This entry records density and minimum optical phonon frequency of 10 crystals that contain titanium. The values were calculated with MACE-MPA-0, using MACE 0.3.16. The mean atomic mass came from the formula, not from the calculations.

| crystal | mean atomic mass (u) | density (g/cm³) | min. optical phonon at Γ (cm⁻¹) |
|---|---|---|---|
| Mg2ZrTiO6 (I4/m) | 28.37 | 3.988 | −272.8 |
| HfTiO4 (I-4m2) | 48.39 | 6.175 | −144.6 |
| TiNbO4 (P-4m2) | 34.13 | 5.269 | −118.3 |
| ZrTi3Se8 (Cmmm) | 72.22 | 4.913 | 31.3 |
| Ti4Al3C6 (P6_3/mmc) | 26.50 | 4.091 | 53.0 |
| TiFeBi2O6 (Amm2) | 61.77 | 6.414 | 53.5 |
| HfTiNbN3 (Imm2) | 60.21 | 9.242 | 71.2 |
| TiIrRuW (P4mm) | 131.25 | 14.534 | 71.3 |
| TiTa2Al9 (Fmmm) | 54.38 | 5.879 | 88.1 |
| ZrHfTi4N6 (C2/m) | 45.44 | 7.210 | 123.8 |

The minimum optical phonon frequency ranged from −272.8 cm⁻¹ for Mg2ZrTiO6 to 123.8 cm⁻¹ for ZrHfTi4N6. Where the density was higher, the minimum optical phonon frequency was mostly higher too.

HfTiO4 and Ti4Al3C6 did not fit the tendency. HfTiO4 had the higher density, 6.175 g/cm³ against 4.091 g/cm³, and still the lower minimum optical phonon frequency, −144.6 cm⁻¹ against 53.0 cm⁻¹. The 4 crystals that contain oxygen had a mean minimum optical phonon frequency of −120.5 cm⁻¹, the others one of 73.1 cm⁻¹. In the table of phonon frequencies, a negative entry marked an imaginary frequency, which showed that the structure was not stable in this form.